The 18 films with (0001) faces below are listed with their surface energy, electron affinity, minimum direct gap and ionisation energy, computed by PBEsol in VASP 6.6.1.

| crystal | crystal structure | film | surface energy (J/m²) | electron affinity (eV) | minimum direct gap (eV) | ionisation energy (eV) |
|---|---|---|---|---|---|---|
| MgTiO3(0001) | R-3 | 4.6 Å | 1.18 | 1.55 | 3.457 | 5.00 |
| Al2O3(0001) | R-3c | 13.0 Å | 1.81 | 1.69 | 4.910 | 6.60 |
| Bi2O3(0001) | R-3c | 9.2 Å | 0.36 | 2.01 | 2.004 | 4.02 |
| Li3Bi(0001) | P6_3/mmc | 12.7 Å | 0.37 | 2.33 | 0.920 | 3.00 |
| Ba3GaN3(0001) | P6_3/m | 14.2 Å | 0.42 | 2.36 | 0.644 | 2.89 |
| Sr3AlN3(0001) | P6_3/m | 8.0 Å | 0.58 | 2.81 | 0.627 | 3.43 |
| YbMg2Sb2(0001) | P-3m1 | 22.2 Å | 0.59 | 2.90 | 1.624 | 3.80 |
| LaCl3(0001) | P6_3/m | 6.5 Å | 0.44 | 3.08 | 3.778 | 6.79 |
| AlGaO3(0001) | R-3 | 4.4 Å | 1.21 | 3.11 | 2.827 | 5.94 |
| Sc2O3(0001) | P-3m1 | 16.7 Å | 0.61 | 3.26 | 3.972 | 6.93 |
| MgSnO3(0001) | R-3 | 18.8 Å | 0.98 | 3.31 | 2.956 | 6.15 |
| Ga2O3(0001) | R-3c | 4.5 Å | 1.19 | 3.81 | 2.440 | 6.21 |
| InAu3O2(0001) | R-3m | 6.8 Å | 0.13 | 4.30 | 0.476 | 4.78 |
| In2O3(0001) | R-3c | 4.8 Å | 1.25 | 4.44 | 1.209 | 5.65 |
| In2S3(0001) | R-3c | 5.9 Å | 0.34 | 4.57 | 1.358 | 5.92 |
| SiO2(0001) | P3_121 | 12.7 Å | 2.40 | 4.63 | 3.791 | 8.37 |
| Ga2Se3(0001) | P6_122 | 16.0 Å | 0.10 | 4.87 | 0.939 | 5.81 |
| Cu3AuO2(0001) | R-3m | 8.7 Å | 0.55 | 5.09 | 0.267 | 5.36 |

A larger minimum direct gap mostly goes with a higher ionisation energy in these crystals. An exception is MgTiO3(0001): its minimum direct gap is larger than that of In2S3(0001) (3.457 eV against 1.358 eV), yet its ionisation energy is lower (5.00 eV against 5.92 eV). The minimum direct gap ranges from 0.267 eV for Cu3AuO2(0001) to 4.910 eV for Al2O3(0001). Within the table, the 3 crystals that contain indium show a mean minimum direct gap of 1.014 eV, compared with 2.344 eV for those that do not.